A table of sheets that contain oxygen with their ionisation energy and layer spacing

The table lists 7 sheets that contain oxygen with their ionisation energy and layer spacing, calculated with PBE+D3 in CP2K 2026.2.

| crystal | form | ionisation energy (eV) | layer spacing (Å) |
|---|---|---|---|
| ZnSn2O3 | 2 layers | 4.23 | 4.1039 |
| SnO | 4 layers | 4.26 | 4.8575 |
| PbO | 2 layers | 4.63 | 6.0933 |
| Bi2S2O | 2 layers | 5.19 | 14.0356 |
| AlHO2 | 2 layers | 5.80 | 5.9594 |
| Ge2CO2 | 2 layers | 7.60 | 6.3178 |
| AlClO | 3 layers | 7.85 | 7.8687 |

Comparing any two crystals, the one with the higher ionisation energy usually has the larger layer spacing too. The tendency does not hold for Ge2CO2 and Bi2S2O. Although Ge2CO2 has the higher ionisation energy, 7.60 eV compared with 5.19 eV, its layer spacing of 6.3178 Å is smaller than the 14.0356 Å of Bi2S2O. Of all entries, Bi2S2O has the largest layer spacing (14.0356 Å) and ZnSn2O3 has the smallest (4.1039 Å).